**Crystals of three elements: bulk modulus, transverse speed of sound, Poisson's ratio and volume per atom**

This table covers bulk modulus, transverse speed of sound, Poisson's ratio and volume per atom for 11 crystals of three elements. The numbers come from calculations. They were run in Quantum ESPRESSO 7.5 with PBEsol.

```
crystal          structure  bulk modulus (GPa)  transverse speed of sound (km/s)  Poisson's ratio  volume per atom (Å³)
CsRb3Cl4             Im-3m                  20                              1.77           0.2581                30.571
K3NaCl4              Pm-3m                  20                              2.30           0.2723                28.471
Ca2SbF              P4/mmm                  49                              3.00           0.2176                24.130
Al5As4P                R3m                  75                              3.44           0.2687                22.385
SiGe2C               P-4m2                 111                              3.97           0.2255                16.271
K2PdF6               Fm-3m                  20                              1.66           0.2896                15.559
KPdF3     cubic perovskite                  80                              2.14           0.3832                15.134
GeSnO4               I-4m2                 164                              3.29           0.3303                12.160
TiZnN2               I-42d                 172                              3.41           0.3489                11.796
Zr3Si3N8                R3                 159                              3.88           0.3026                11.649
Si3GeO8               Immm                 275                              6.21           0.2262                 8.248
```

The top value of the volume per atom belongs to CsRb3Cl4: 30.571 Å³. The bottom value belongs to Si3GeO8: 8.248 Å³. The bulk modulus and the volume per atom tend to move in opposite directions. A higher bulk modulus usually comes with a smaller volume per atom. Not every pair fits. Ca2SbF has the higher bulk modulus, 49 GPa compared with 20 GPa for K2PdF6. Its volume per atom, 24.130 Å³, is larger than the 15.559 Å³ of K2PdF6. Split the table into two groups. The 3 crystals that contain silicon have a mean volume per atom of 12.056 Å³. The rest average 20.026 Å³.